A comparison of minimum optical phonon frequency, shear modulus and heat capacity at 300 K in crystals of two elements

For each of 14 crystals of two elements, the minimum optical phonon frequency, shear modulus and heat capacity at 300 K given in the table were obtained from PET-OMAD-S calculations carried out with UPET.

| crystal | min. optical phonon at Γ (cm⁻¹) | shear modulus (GPa) | isobaric heat capacity at 300 K (J/(K·mol of atoms)) |
|---|---|---|---|
| LaPb3 (Cu3Au type) | 50.8 | 8.7 | 26 |
| InAs (NiAs type) | 73.1 | 15.5 | 25 |
| BaSe3 (P-42_1m) | 57.4 | 21.8 | 25 |
| CaCl2 (fluorite) | 158.1 | 14.7 | 25 |
| SrCl2 (fluorite) | 138.8 | 14.5 | 25 |
| BaPd5 (P6/mmm) | 63.5 | 46.5 | 25 |
| CdSe (wurtzite) | 31.8 | 14.2 | 24 |
| BaAl4 (I4/mmm) | 70.8 | 25.8 | 24 |
| IrRu (WC type) | 181.1 | 194.7 | 24 |
| TaMo2 (Fmmm) | 125.8 | 78.1 | 24 |
| VMo (Cmmm) | 227.1 | 61.6 | 23 |
| HfS2 (P2_1/c) | 71.0 | 43.1 | 23 |
| TcSi (P2_13) | 126.5 | 101.5 | 22 |
| Ga2O3 (C2/m) | 104.2 | 73.1 | 19 |

With a shear modulus of 194.7 GPa, IrRu stands at the top of the set. LaPb3 stands at the bottom, with 8.7 GPa. For most pairs of crystals in the table, the one with the higher heat capacity at 300 K has the lower shear modulus. One departure from the trend concerns BaPd5 and CdSe. With 25 J/(K·mol of atoms) against 24 J/(K·mol of atoms), BaPd5 has the higher heat capacity at 300 K, but its shear modulus (46.5 GPa) is higher than that of CdSe (14.2 GPa). The tendency is also not borne out by IrRu and VMo. In this case the crystal with the higher heat capacity at 300 K, IrRu at 24 J/(K·mol of atoms) versus 23 J/(K·mol of atoms), has the higher shear modulus, 194.7 GPa against 61.6 GPa.